**Summary of electron affinity, ionisation energy and band gap for films that contain magnesium**

The following table gives electron affinity, ionisation energy and band gap for 8 films that contain magnesium. These are calculated values, obtained with VASP 6.6.1 at the revTPSS level. Structural relaxation was carried out separately, with PBE, prior to these calculations.

```
crystal          crystal structure                     film  electron affinity (eV)  ionisation energy (eV)  band gap (eV)
MgF2(001)                   rutile                    7.7 Å                    1.57                     7.8          6.239
MgCO3(110)                    Pnma                    4.7 Å                    2.40                     6.8          4.369
Mg4CdS5(11-20)                 R3m                    4.1 Å                    3.20                     6.6          3.394
MgScGaO4(11-20)                R3m                    8.3 Å                    2.58                     5.7          3.168
MgSnP2(110)                  I-42d                    8.4 Å                    4.30                     5.5          1.192
MgO(001)                     Pm-3n                    9.4 Å                    3.43                     4.3          0.863
CaMg2Bi2(11-20)                  –  10 Å, Bi at the surface                    3.36                     4.1          0.770
MgSnN2(11-20)                 P3m1                    8.6 Å                    4.78                     5.0          0.265
```

MgSnN2(11-20) shows the largest electron affinity in the table, at 4.78 eV, whilst MgF2(001) shows the smallest, at 1.57 eV. The data suggest that the electron affinity is generally smaller for crystals with a larger band gap. MgSnP2(110) and CaMg2Bi2(11-20) are an exception: the band gap of MgSnP2(110) is larger (1.192 eV against 0.770 eV), but its electron affinity of 4.30 eV is larger than that of CaMg2Bi2(11-20) (3.36 eV).